## Mean nearest-neighbour distance, minimum optical phonon frequency and density of crystals of three elements: calculated values

The table below lists the mean nearest-neighbour distance, minimum optical phonon frequency and density of 11 crystals of three elements, as they were calculated with PET-MAD-S 1.6 in UPET. The column with the mean atomic mass did not come from the calculations but from the formulas.

| crystal | mean atomic mass (u) | mean nearest-neighbour distance (Å) | min. optical phonon at Γ (cm⁻¹) | density (g/cm³) |
|---|---|---|---|---|
| TaNbN2 (Pmmn) | 75.5 | 2.191 | 29.42 | 11.71 |
| TaWC (P3m1) | 125.6 | 2.144 | 104.18 | 15.93 |
| TaWMo4 (Cmmm) | 124.8 | 2.728 | 120.56 | 12.84 |
| LaNi2Si2 (I4/mmm) | 62.5 | 2.481 | 132.15 | 6.41 |
| Li6AlPb5 (P3m1) | 92.1 | 2.965 | 12.72 | 6.97 |
| Sc3InN4 (P4/mmm) | 38.2 | 2.232 | 129.99 | 5.46 |
| Ge2SeS (P4/mmm) | 64.1 | 2.767 | −155.19 | 5.02 |
| ScAl3N4 (Pmm2) | 22.7 | 1.919 | 194.15 | 3.32 |
| ScTiN2 (R-3m) | 30.2 | 2.160 | 228.90 | 4.85 |
| CuAuSn (R-3m) | 126.4 | 2.616 | 32.88 | 10.98 |
| ZrSi4C5 (I-4) | 26.4 | 1.913 | 239.60 | 3.85 |

Of all the crystals listed, ZrSi4C5 had the highest minimum optical phonon frequency and Ge2SeS the lowest. Crystals with a higher minimum optical phonon frequency tended to have a smaller mean nearest-neighbour distance. This did not hold for TaWMo4 and TaNbN2. The minimum optical phonon frequency of TaWMo4 was higher (120.56 cm⁻¹ against 29.42 cm⁻¹), while its mean nearest-neighbour distance was larger (2.728 Å against 2.191 Å). In the table of phonon frequencies, a negative entry stood for an imaginary frequency, and such a frequency showed that the structure was not stable in this form.